## Computed maximum atomic spin moment and gap between filled and empty levels: point defects in crystals that contain nitrogen

The maximum atomic spin moment and gap between filled and empty levels shown here for 10 point defects in crystals that contain nitrogen are calculated values. VASP was used, with PBE+D3(BJ) as the method. The crystal structures had been relaxed with PBE before these calculations.

\begin{tabular}{lrrrr}
\hline
crystal & crystal structure & defect & max. spin moment of an atom (μB) & gap between filled and empty levels (eV) \\
\hline
GaN & wurtzite & N interstitial, cell of 37 atoms & 0.33 & 0.000 \\
Sn3N4 & P6\_3/m & Sn vacancy, cell of 27 atoms & 0.66 & 0.000 \\
Si3Ge3N8 & Cc & Si vacancy (site 1 of 3), cell of 27 atoms & 0.65 & 0.000 \\
Si2Ge3SnN8 & Pm & Ge vacancy (site 1 of 3), cell of 27 atoms & 0.68 & 0.038 \\
Ge3N4 & I-43d & N interstitial, cell of 29 atoms & 0.30 & 0.180 \\
AlB5N6 & P31m & B vacancy (site 2 of 2), cell of 35 atoms & 0.46 & 0.298 \\
Ca2NF & R-3m & N vacancy, cell of 27 atoms & 0.06 & 0.404 \\
Ge2SiN4 & P2\_1/m & C-doped, cell of 28 atoms & 0.37 & 0.467 \\
Si3N4 & P31c & S-doped, cell of 28 atoms & 0.17 & 0.562 \\
Si5GeN8 & Pm & S-doped, cell of 28 atoms & 0.09 & 0.651 \\
\hline
\end{tabular}

Maximum atomic spin moment and gap between filled and empty levels tend to run in opposite directions: where the maximum atomic spin moment is larger, the gap between filled and empty levels is mostly smaller. An exception is found for the Ge vacancy in Si2Ge3SnN8 and the N interstitial in GaN: the maximum atomic spin moment of the Ge vacancy in Si2Ge3SnN8 is larger (0.68 μB against 0.33 μB), yet its gap between filled and empty levels is larger (0.038 eV against 0.000 eV). For C-doped Ge2SiN4 and the N interstitial in Ge3N4, too, the tendency does not hold. The maximum atomic spin moment of C-doped Ge2SiN4 is larger (0.37 μB against 0.30 μB), but a gap between filled and empty levels of 0.467 eV is calculated for C-doped Ge2SiN4, which is larger than the 0.180 eV obtained for the N interstitial in Ge3N4.